The table lists the mean nearest-neighbour distance and surface energy of 8 films that contain tantalum. All values come from calculations with PET-OMat-S in UPET 0.3.1.

```
crystal        crystal structure    film  mean nearest-neighbour distance (Å)  surface energy (J/m²)
TaNb2CN2(010)               Imm2   4.4 Å                               2.1473                    1.1
TaNO(100)                   C2/m  18.6 Å                               1.9449                    1.0
Ta4WC5(010)                 Immm   8.8 Å                               2.1474                    1.0
Cs2TaCl6(111)              Fm-3m  12.3 Å                               2.7101                    0.0
TaN(11-20)               WC type   5.8 Å                               2.1125                    2.6
TaAl3(100)                I4/mmm   7.7 Å                               2.7149                    1.9
Ta2Ga3(100)                 P4/m   9.5 Å                               2.6914                    1.4
TaNbN2(010)                 Pmm2   7.3 Å                               2.1459                    2.7
```

At 2.7149 Å, the mean nearest-neighbour distance of TaAl3(100) is the largest in the table. The smallest mean nearest-neighbour distance belongs to TaNO(100), with 1.9449 Å. Knowing the mean nearest-neighbour distance of a crystal here says little about its surface energy. Compare Cs2TaCl6(111) and TaAl3(100). Their mean nearest-neighbour distances almost agree, 2.7101 Å against 2.7149 Å, but their surface energies differ clearly, 0.0 J/m² against 1.9 J/m².